### Table of Debye temperature, maximum zone-centre phonon frequency without LO shift, mean nearest-neighbour distance and minimum optical phonon frequency for crystals of space group Cc

The table lists the Debye temperature, maximum zone-centre phonon frequency without LO shift, mean nearest-neighbour distance and minimum optical phonon frequency of 12 crystals of space group Cc, calculated with PET-MAD-S 1.6 in UPET 0.3.1.

| crystal | elastic Debye temperature (K) | max. phonon at Γ, no LO shift (cm⁻¹) | mean nearest-neighbour distance (Å) | min. optical phonon at Γ (cm⁻¹) |
|---|---|---|---|---|
| BiSbTe3 | 105 | 163.8 | 2.897 | 30.0 |
| NaHgAsS3 | 192 | 362.0 | 2.386 | 34.6 |
| SrLa2P2Cl2 | 243 | 297.0 | 2.884 | 51.8 |
| Si2Ge3Sn | 340 | 393.1 | 2.435 | 60.8 |
| Si5GeP8 | 447 | 526.0 | 2.241 | 64.1 |
| GaAuS3 | 224 | 366.0 | 2.336 | 78.8 |
| AlGaS3 | 346 | 496.1 | 2.234 | 81.1 |
| AlAuS3 | 278 | 442.0 | 2.352 | 82.0 |
| HfSi3Ge2N8 | 621 | 1025.8 | 1.768 | 91.2 |
| TiWO5 | 456 | 977.6 | 1.799 | 91.9 |
| Si3Ge3N8 | 764 | 986.9 | 1.764 | 133.3 |
| ZrTi3Si4 | 590 | 469.3 | 2.488 | 154.1 |

There is a tendency for the maximum zone-centre phonon frequency without LO shift to be higher when the Debye temperature is higher. The tendency does not hold for ZrTi3Si4 and Si5GeP8. Although ZrTi3Si4 has a higher Debye temperature (590 K against 447 K), its maximum zone-centre phonon frequency without LO shift of 469.3 cm⁻¹ is lower than the 526.0 cm⁻¹ of Si5GeP8.

For the 5 entries that contain silicon, the mean Debye temperature comes to 552 K. The other entries average 263 K. Si3Ge3N8 has the highest Debye temperature in the table, 764 K, and BiSbTe3 has the lowest Debye temperature, 105 K.